## Comparing effective electron mass, mean nearest-neighbour distance and band gap among sheets that contain tellurium

In this example we consider 6 sheets that contain tellurium. For each of them the effective electron mass, mean nearest-neighbour distance and band gap were calculated at the PBE+D3(BJ) level using VASP, and the results are collected in the following table.

<table>
<tr><th>crystal</th><th>form</th><th>electron mass (mₑ)</th><th>mean nearest-neighbour distance (Å)</th><th>band gap (eV)</th></tr>
<tr><td>W3MoTeS7</td><td>single layer</td><td>0.49</td><td>2.4295</td><td>1.706</td></tr>
<tr><td>Mo2TeS3</td><td>single layer</td><td>0.63</td><td>2.4507</td><td>1.499</td></tr>
<tr><td>BiTeI</td><td>2 layers</td><td>0.30</td><td>3.1182</td><td>1.225</td></tr>
<tr><td>BiAsTeSe2</td><td>2 layers</td><td>0.09</td><td>2.8031</td><td>0.532</td></tr>
<tr><td>Sb6Te6Se2S</td><td>2 layers</td><td>0.11</td><td>2.9141</td><td>0.376</td></tr>
<tr><td>BiSbTe3</td><td>3 layers</td><td>0.09</td><td>3.0586</td><td>0.341</td></tr>
</table>

When we compare band gap and effective electron mass, we find that the two tend to rise together: a larger band gap mostly goes with a larger effective electron mass. The tendency does not hold for every pair. Compare W3MoTeS7 and Mo2TeS3: W3MoTeS7 has the larger band gap (1.706 eV against 1.499 eV), while its effective electron mass is smaller (0.49 mₑ against 0.63 mₑ). Among these crystals, the band gap is largest for W3MoTeS7 and smallest for BiSbTe3, with values of 1.706 eV and 0.341 eV respectively.